We calculated the volume per atom and density of 8 crystals that contain antimony with PBEsol, using the unnamed code, and the results are listed below. The mean atomic mass column is not computed by the method. It is fixed by the formula of each crystal.

```
crystal	volume per atom (Å³)	density (g/cm³)	mean atomic mass (u)
AlIn3Sb4 (P3m1)	33.199	5.367	107.3
Na3SbSe4 (I-43m)	25.396	4.141	63.3
NiSb3 (Im-3)	23.641	7.445	106.0
MnCuSb (half-Heusler)	17.768	7.484	80.1
Li3Sb (I4/mmm)	17.066	3.468	35.6
Lu3Sb5O12 (I-43m)	14.957	7.359	66.3
Ga3Sb2N5 (R3m)	13.499	6.430	52.3
CoSbO3 (P4mm)	10.913	6.960	45.7
```

On the whole, a larger volume per atom goes with a higher mean atomic mass in this table. Expect some exceptions. Compare Na3SbSe4 with MnCuSb: Na3SbSe4 has a larger volume per atom (25.396 Å³ versus 17.768 Å³), and still its mean atomic mass of 63.3 u is lower than the 80.1 u of MnCuSb. Among these crystals, AlIn3Sb4 has the largest volume per atom (33.199 Å³) and CoSbO3 the smallest (10.913 Å³).